**Crystals of space group P4/mmm: computed formation energy and mean nearest-neighbour distance**

The table lists the formation energy and mean nearest-neighbour distance of 12 crystals of space group P4/mmm, which we calculate with MACE-MPA-0 in MACE 0.3.16. We compute the mean atomic mass from the formula rather than from the simulations.

| crystal | formation energy (eV/atom) | mean atomic mass (u) | mean nearest-neighbour distance (Å) |
|---|---|---|---|
| Ge2SnTe3 | −0.15 | 107.80 | 3.03 |
| AlCu2Ir | −0.07 | 86.57 | 2.56 |
| Rb2KAuO | −0.76 | 84.60 | 2.93 |
| YGa5Co | −0.48 | 70.92 | 2.63 |
| Ba2ZrTaO6 | −3.18 | 64.28 | 2.25 |
| Zn2NiCu | −0.17 | 63.25 | 2.55 |
| SrZr2PbO6 | −2.95 | 57.33 | 2.27 |
| Ca6As2TeC | −0.31 | 52.99 | 2.92 |
| Ce3TiO8 | −3.36 | 49.68 | 2.28 |
| Al5Cu | −0.06 | 33.08 | 2.73 |
| Ca3ZrTi2O9 | −3.20 | 30.08 | 2.11 |
| MgScNO | −2.33 | 24.82 | 2.19 |

Among the crystals, Al5Cu reaches the highest formation energy with −0.06 eV/atom, while Ce3TiO8 shows the lowest formation energy with −3.36 eV/atom. Crystals with a higher formation energy mostly have a larger mean nearest-neighbour distance as well. AlCu2Ir departs from this tendency. Its formation energy is higher than that of Rb2KAuO (−0.07 eV/atom against −0.76 eV/atom), but its mean nearest-neighbour distance is smaller (2.56 Å against 2.93 Å). For the 6 crystals that contain oxygen, the mean formation energy is −2.63 eV/atom, compared with −0.21 eV/atom for the rest.